Crystals that contain arsenic: Young's modulus, formation energy, Debye temperature and minimum optical phonon frequency

Here are Young's modulus, formation energy, Debye temperature and minimum optical phonon frequency for 11 crystals that contain arsenic. None of these are measured. They were calculated with PET-OMat-S in UPET 0.3.1.

| crystal | structure | Young's modulus (GPa) | formation energy (eV/atom) | elastic Debye temperature (K) | min. optical phonon at Γ (cm⁻¹) |
|---|---|---|---|---|---|
| Al6As4PN | Pmm2 | 105 | -0.53 | 420.42 | 70.98 |
| LiAsSe2 | R-3m | 68 | -0.52 | 286.62 | -41.19 |
| Al5InAs4P2 | Pmm2 | 98 | -0.46 | 379.79 | 51.69 |
| Al3Ga2As5 | R3m | 99 | -0.42 | 354.95 | 44.42 |
| AlGa2AsN2 | P3m1 | 144 | -0.29 | 453.32 | 86.85 |
| AlGa2SbAs2 | Imm2 | 84 | -0.27 | 298.59 | 61.06 |
| MgGeAs2 | Pna2_1 | 65 | -0.26 | 283.01 | 51.27 |
| GaIn2As3 | I-4m2 | 70 | -0.25 | 251.16 | 50.40 |
| GaIn2As2N | Cm | 86 | -0.13 | 285.00 | 60.19 |
| AlInAuAs3 | Cm | 24 | -0.10 | 134.70 | 39.88 |
| Hg2As3I | C2/c | 32 | -0.09 | 141.76 | 25.11 |

AlGa2AsN2 has the highest Debye temperature, at 453.32 K. AlInAuAs3 has the lowest, at 134.70 K. Crystals with a higher Debye temperature mostly have a higher Young's modulus as well. The tendency does not hold for LiAsSe2 and GaIn2As3. The Debye temperature is 286.62 K for LiAsSe2 and 251.16 K for GaIn2As3. The Young's modulus is 68 GPa for LiAsSe2 and 70 GPa for GaIn2As3, so lower for LiAsSe2.

Look for negative values in the phonon table. Each one is an imaginary frequency. Where one appears, the structure is not stable in this form.